Calculations with CHGNet 0.3.0+D3(BJ) in the chgnet package gave the mean nearest-neighbour distance and density shown here for 8 crystals of space group C2/m that contain oxygen. The mean atomic mass follows directly from the formula of each crystal and is not a result of the calculations.

```
crystal   mean atomic mass (u)  mean nearest-neighbour distance (Å)  density (g/cm³)
HfTiO4                   48.39                               1.9085             6.08
GeSn3O8                  46.40                               1.9795             6.61
ScInO3                   41.55                               2.0585             5.41
Sc2Ge2O7                 31.56                               1.8148             4.15
LiNbO3                   29.57                               2.0051             4.12
AlGaO3                   28.94                               1.8102             4.71
Sc2Si2O7                 23.46                               1.7154             3.37
Al2O3                    20.39                               1.7917             3.59
```

The table shows a tendency for the density to be higher in crystals whose mean atomic mass is higher. An exception is HfTiO4: its mean atomic mass is higher than that of GeSn3O8 (48.39 u against 46.40 u), but its density is lower (6.08 g/cm³ against 6.61 g/cm³). For HfTiO4 the volume per atom is 13.220 Å³, for GeSn3O8 it is 11.653 Å³. This difference outweighs the higher mean atomic mass of HfTiO4 and makes HfTiO4 the less dense crystal. The density is highest for GeSn3O8 (6.61 g/cm³) and lowest for Sc2Si2O7 (3.37 g/cm³).